Here are 8 films with (001) faces, each with its maximum atomic spin moment and work function. None of these numbers is measured. They come from PW91 calculations that I ran in GPAW 26.7.0. The atomic positions and cells had been relaxed with PBE before I ran these calculations.

| crystal | crystal structure | film | max. spin moment of an atom (μB) | work function (eV) |
|---|---|---|---|---|
| Ga2Fe5B3(001) | – | 7 Å, Ga at the surface | 1.774 | 4.274 |
| MnSi(001) | P2_13 | 9.0 Å | 2.734 | 4.313 |
| Co(001) | fcc | 8.8 Å | 1.855 | 4.663 |
| FeMo2(001) | – | 13 Å, Mo at the surface | 2.191 | 4.959 |
| FeB(001) | – | 7 Å, B at the surface | 1.722 | 4.987 |
| CoNiPt(001) | – | 13 Å, Pt at the surface | 1.927 | 5.045 |
| Co2Ni2AuPt(001) | – | 13 Å, Au at the surface | 1.873 | 5.105 |
| FeReMo(001) | – | 13 Å, Re at the surface | 2.225 | 5.333 |

The work functions range from 4.274 eV for Ga2Fe5B3(001) up to 5.333 eV for FeReMo(001). Knowing the work function of a crystal in this table does not help much in guessing its maximum atomic spin moment. With a work function of 4.274 eV for Ga2Fe5B3(001) and 4.313 eV for MnSi(001), the two are nearly alike in that respect. Their maximum atomic spin moments, 1.774 μB and 2.734 μB, are not.